### Calculated minimum direct gap, effective electron mass and mean nearest-neighbour distance for crystals that contain gallium

Each row holds one of 9 crystals that contain gallium, with its minimum direct gap, effective electron mass and mean nearest-neighbour distance as calculated by PBE in CP2K.

| crystal | minimum direct gap (eV) | electron mass (mₑ) | mean nearest-neighbour distance (Å) |
|---|---|---|---|
| Ga5As3P2 (R3m) | 0.47 | 0.04 | 2.436 |
| AlGaIn2S6 (R3) | 0.69 | 0.08 | 2.436 |
| ScGa6InN8 (R-3m) | 0.76 | 0.25 | 2.173 |
| Ga2BP3 (Cc) | 1.60 | 0.29 | 2.122 |
| YGaN2 (P-4m2) | 1.66 | 0.21 | 2.096 |
| YScGa4N6 (Cm) | 2.58 | 0.41 | 2.011 |
| Al2GaInO6 (R3) | 3.00 | 0.29 | 1.942 |
| AlGaCu2O4 (P2/m) | 1.16 | 0.52 | 1.911 |
| GaCuSi2O6 (C2/c) | 1.99 | 0.63 | 1.677 |

The data show a tendency for the mean nearest-neighbour distance to fall as the minimum direct gap rises, so crystals with a larger minimum direct gap mostly show a smaller mean nearest-neighbour distance. YGaN2 breaks the pattern relative to AlGaCu2O4. Its minimum direct gap is larger (1.66 eV against 1.16 eV), while its mean nearest-neighbour distance is larger (2.096 Å against 1.911 Å). The minimum direct gap ranges from 0.47 eV for Ga5As3P2 to 3.00 eV for Al2GaInO6. The mean minimum direct gap is 2.05 eV among the 3 crystals that contain oxygen and 1.29 eV among the others.